Table of distance to the site's neighbours and change in volume per atom for point defects in crystals that contain silicon

The following entries cover 15 point defects in crystals that contain silicon. Their distance to the site's neighbours and change in volume per atom are calculated values, obtained with SevenNet-l3i5 in SevenNet.

```
crystal     crystal structure                      defect  mean distance to neighbours (Å)  change in volume (%)
SiC                  wurtzite  Ga-doped, cell of 36 atoms                           2.0302                 1.077
Zn2SiGeAs4                I-4  Fe-doped, cell of 32 atoms                           2.2789                -1.363
SiO2                       C2  As-doped, cell of 24 atoms                           2.3138                 0.509
Co3NiSi8                 Cmmm                    12.5% Ge                           2.3609                 2.014
Si                    diamond  Al-doped, cell of 32 atoms                           2.4468                 1.166
Si2GeSnC2                P3m1                    8.33% Ga                           2.4564                -0.243
Si5Ge3                     Pm                    16.7% As                           2.4726                -0.030
CoSi                    P2_13                      25% Be                           2.5107                -2.925
PdPtSi                  I-4m2  Al-doped, cell of 24 atoms                           2.5379                 0.617
CoNi3Si8                 Pmmm                    6.25% As                           2.5859                 1.123
TiVSi4                   Amm2   W-doped, cell of 36 atoms                           2.6272                 0.598
SiGe3                     R3m  In-doped, cell of 28 atoms                           2.6324                 1.652
Si4Ge3Sn                   Pm                    8.33% Bi                           2.7195                 2.305
BaSi2               CdI2 type                    11.1% Ta                           2.7663                -2.704
PtSi                     Pnma                    6.25% In                           2.8050                 1.797
```

The change in volume per atom ranges from -2.925 % for CoSi with 25% Be to 2.305 % for Si4Ge3Sn with 8.33% Bi. The values give no sign of a systematic link between the distance to the site's neighbours and the change in volume per atom. With a distance to the site's neighbours of 2.5107 Å, CoSi with 25% Be nearly matches Al-doped PdPtSi (2.5379 Å). Its change in volume per atom of -2.925 %, however, is clearly different from the 0.617 % of Al-doped PdPtSi.